These 11 crystals of space group P6_3/mmc that contain iron are listed with their lattice parameter a and density, which we calculated with SevenNet-l3i5 in SevenNet. No calculation is needed for the mean atomic mass, since the formula fixes it.

| crystal | a (Å) | density (g/cm³) | mean atomic mass (u) |
|---|---|---|---|
| TiFe2 | 4.72 | 7.0 | 53.19 |
| GaFe3 | 5.19 | 8.1 | 59.31 |
| NbFe2 | 4.79 | 8.7 | 68.20 |
| Fe2Mo | 4.67 | 9.4 | 69.21 |
| Zr2GaFe3 | 5.01 | 7.7 | 69.95 |
| Fe2Pd | 4.25 | 8.9 | 72.70 |
| LiTlFe2 | 4.20 | 8.9 | 80.75 |
| Fe3Re | 5.09 | 12.9 | 88.44 |
| TaFe2 | 4.76 | 12.7 | 97.55 |
| Fe2W | 4.68 | 13.4 | 98.51 |
| Fe2Re | 4.62 | 14.0 | 99.30 |

On the whole, the crystals with a higher mean atomic mass are also the ones with a higher density. The trend fails for Zr2GaFe3 and NbFe2. Zr2GaFe3 leads in mean atomic mass, 69.95 u to 68.20 u, and yet its density of 7.7 g/cm³ is lower than the 8.7 g/cm³ of NbFe2. Why is Zr2GaFe3 less dense than NbFe2 when its atoms are heavier? Density is mean atomic mass over volume per atom. The volume per atom of Zr2GaFe3 is 14.992 Å³, against 13.044 Å³ for NbFe2, and that more than cancels the extra mass. Looking at density, the range runs from 7.0 g/cm³ for TiFe2 up to 14.0 g/cm³ for Fe2Re.